Mean nearest-neighbour distance and formation energy across crystals that contain silicon, computed values

Each of the 9 crystals that contain silicon in the table was calculated with PBE+D3(BJ) in SIESTA 5.4.2, and the columns give the mean nearest-neighbour distance and formation energy that came out.

| crystal | structure | mean nearest-neighbour distance (Å) | formation energy (eV/atom) |
|---|---|---|---|
| MgSiAs2 | Pna2_1 | 2.418 | -0.266 |
| SiC | P6_3mc | 1.891 | -0.283 |
| SiC | wurtzite | 1.889 | -0.285 |
| MgSiP2 | Pna2_1 | 2.313 | -0.406 |
| SiS2 | CdI2 type | 2.316 | -0.893 |
| Si3N4 | P6_3/m | 1.740 | -1.318 |
| Li2BeSiO4 | Pc | 1.720 | -2.647 |
| CaCdSi2O6 | C2/c | 1.760 | -2.664 |
| MgSiO3 | R-3 | 1.826 | -2.787 |

There is a tendency in the table: a larger mean nearest-neighbour distance mostly comes with a higher formation energy. The tendency does not hold for SiS2 and SiC (P6_3mc). The mean nearest-neighbour distance of SiS2 is larger, 2.316 Å compared with 1.891 Å, but its formation energy, -0.893 eV/atom, is lower than that of SiC (P6_3mc), -0.283 eV/atom.

For Si3N4 the mean nearest-neighbour distance is 1.740 Å, for Li2BeSiO4 it is 1.720 Å, almost the same. Their formation energy, on the other hand, is -1.318 eV/atom and -2.647 eV/atom. Sorted from the largest mean nearest-neighbour distance to the smallest mean nearest-neighbour distance, the list starts with MgSiAs2 at 2.418 Å and ends with Li2BeSiO4 at 1.720 Å.